Below, the density of states near the Fermi level, density and lattice parameter a are listed for 9 crystals of space group I4mm that contain carbon. These values were obtained from calculations with PBE in VASP.

```
crystal     DOS within 0.2 eV of the Fermi level (states/eV per atom)  density (g/cm³)  a (Å)
Hf3TiCN3                                                          0.3           11.542  4.510
Nb3RuCN2                                                          0.6            8.398  4.400
Zr2NbCN2                                                          0.3            7.299  3.231
Zr2Nb3C2N3                                                        0.4            7.549  3.192
Zr2Ta3C2N3                                                        0.3           11.359  3.188
TaNbWC3                                                           0.4           12.431  3.146
TiTaNbC3                                                          0.3            9.060  3.141
Zr2V3C2N3                                                         0.7            6.326  3.112
Ta2NbSiC2                                                         0.3            9.909  3.093
```

No clear tendency is found when the lattice parameter a is compared with the density in this set. For Hf3TiCN3 and Zr2Ta3C2N3, the density is nearly the same, 11.542 g/cm³ against 11.359 g/cm³. Their lattice parameters a, however, are clearly different, 4.510 Å against 3.188 Å.